**Worked example: minimum direct gap and effective hole mass of sheets that contain sulfur**

A table of 12 sheets that contain sulfur is given below, with the minimum direct gap and effective hole mass of each. These quantities were computed with r2SCAN, and VASP 6.6.1 was used for the calculations. Before these calculations, the crystal structures had been relaxed with PBE+D3(BJ).

| crystal | form | minimum direct gap (eV) | hole mass (mₑ) |
|---|---|---|---|
| HfSn2S6 | 2 layers | 1.74 | 0.4 |
| WSeS | single layer | 1.94 | 0.5 |
| SiPbCS | 2 layers | 0.47 | 0.5 |
| Zr2Hf2Se3S5 | single layer | 1.01 | 0.2 |
| MoS2 | single layer | 1.90 | 0.6 |
| WMoSe2S2 | single layer | 1.80 | 0.5 |
| Mo2SeS3 | single layer | 1.81 | 0.6 |
| Pd3P2S8 | 2 layers | 1.97 | 1.2 |
| HfSeS | 3 layers | 1.84 | 0.2 |
| WS2 | single layer | 2.05 | 0.4 |
| Hf3Se2S4 | 2 layers | 1.24 | 0.2 |
| PtS2 | 5 layers | 1.06 | 1.2 |

In this table, minimum direct gap and effective hole mass are not related in any clear way. When the mean minimum direct gap is taken separately, 1.93 eV is obtained for the 3 crystals that contain tungsten and 1.45 eV for the others.